### Single layers: electron affinity and minimum direct gap

This table holds electron affinity and minimum direct gap for 14 single layers, all calculated in VASP 6.6.1 at the HSEsol level. All structures were relaxed with PBE before these calculations.

| crystal | electron affinity (eV) | minimum direct gap (eV) |
|---|---|---|
| BSb | 4.209 | 0.62 |
| Ge2Sb2S5 | 4.923 | 1.01 |
| BAs | 4.083 | 1.18 |
| HfTeSe | 4.696 | 1.29 |
| BP | 4.093 | 1.36 |
| ZrSnS4 | 6.232 | 1.65 |
| Bi2Se3 | 5.146 | 1.72 |
| Sc2Sb2Te3SeS2 | 4.503 | 1.80 |
| MoS2 | 4.189 | 2.24 |
| CuInS2 | 4.289 | 2.35 |
| WS2 | 3.795 | 2.38 |
| V2O5 | 7.005 | 3.16 |
| CdF2 | 4.574 | 5.83 |
| SiSnF8 | 5.862 | 6.58 |

Electron affinity is largest for V2O5, at 7.005 eV, and smallest for WS2, at 3.795 eV. Sorting by electron affinity gives no recognisable pattern in minimum direct gap.